The table below lists the effective hole mass and effective electron mass of 6 crystals that contain potassium, calculated at the TPSS level with VASP. All structures were first relaxed at the PBEsol level.

| crystal | structure | hole mass (mₑ) | electron mass (mₑ) |
|---|---|---|---|
| K4Ag2BiAs | Amm2 | 1.563 | 0.274 |
| KLiTa2O6 | R32 | 1.952 | 0.481 |
| KLiNb2O6 | R32 | 1.964 | 0.488 |
| K2PtI4 | P4/mmm | 2.056 | 0.580 |
| K5PS4Cl2 | Amm2 | 2.670 | 1.396 |
| K3Mo2ClO7 | P6_3/mmc | 8.603 | 3.334 |

Without exception, each crystal holds the same rank for effective electron mass as for effective hole mass. The largest effective hole mass belongs to K3Mo2ClO7 (8.603 mₑ) and the smallest to K4Ag2BiAs (1.563 mₑ).